Computed band gaps for a set of crystals of space group Pm

For 6 crystals of space group Pm, the band gaps given below were obtained from RPBE calculations performed with PySCF 2.15.1. The crystal structures had previously been relaxed with PBEsol. The mean atomic mass listed in the table follows from the composition and requires no calculation.

| crystal | band gap (eV) | mean atomic mass (u) |
|---|---|---|
| Sb4Se3SI4 | 1.17 | 105.30 |
| SiGe5N8 | 2.50 | 35.95 |
| Si3Ge5 | 0.29 | 55.93 |
| Ge5Sn3 | 0.00 | 89.91 |
| Sb4SeS3I4 | 1.28 | 97.48 |
| Ge5C3 | 0.00 | 49.90 |

Within this set, the mean atomic mass does not vary in any consistent way with the band gap. It is well established that RPBE tends to underestimate band gaps relative to measurement.